Notes on crystals with the Heusler structure: elastic constant C11 and longitudinal speed of sound

We consider 9 crystals with the Heusler structure. Their elastic constant C11 and longitudinal speed of sound were computed in UPET at the PET-OMAD-S level and are listed below.

```
crystal  C11 (GPa)  longitudinal speed of sound (km/s)
YPd2Sn         143                                 4.0
LuInCu2        127                                 3.8
LiAg2Si        103                                 4.3
TiNbRu2        306                                 5.8
ScGaNi2        171                                 5.2
ZrInCu2        157                                 4.6
VInFe2         305                                 5.9
LiTa2Mo        220                                 4.4
Ga2CoRu        289                                 5.6
```

On the whole, the elastic constant C11 is higher where the longitudinal speed of sound is higher. This is a tendency, not a law. Not every pair follows this. LiAg2Si has a longitudinal speed of sound of 4.3 km/s, and YPd2Sn one of 4.0 km/s. The elastic constant C11 of LiAg2Si is lower, however, at 103 GPa compared with 143 GPa. The elastic constant C11 reaches its maximum for TiNbRu2 and its minimum for LiAg2Si. The two values are 306 GPa and 103 GPa.